To get a feel for how such data can be read, we start from a table of 8 crystals of space group Fmm2. Their band gaps were calculated with r2SCAN in GPAW 26.7.0. We should keep in mind that the mean atomic mass is fixed by the formula and is therefore not a calculated result.

| crystal | mean atomic mass (u) | band gap (eV) |
|---|---|---|
| Si3GeO8 | 23.74 | 5.56 |
| Lu3GeN3O2 | 74.62 | 3.02 |
| CsRbPt3S4 | 103.54 | 1.75 |
| BaAg2GeSe2S2 | 80.97 | 0.68 |
| Ta2Nb2W | 146.31 | 0.00 |
| Fe3Ni4Ir2 | 87.42 | 0.00 |
| Cu3BiTe4 | 113.75 | 0.00 |
| Zr5HfAgAu2 | 126.27 | 0.00 |

It can also help to split the table into groups. The 3 crystals that contain germanium have a mean band gap of 3.09 eV, while the rest have a mean of 0.35 eV. There is a clear inverse trend between the band gap and the mean atomic mass. On the whole, the crystals with a larger band gap show a lower mean atomic mass. The comparison of CsRbPt3S4 with BaAg2GeSe2S2 goes against the trend. Although CsRbPt3S4 has the larger band gap of the two, 1.75 eV rather than 0.68 eV, its mean atomic mass is higher: 103.54 u against 80.97 u.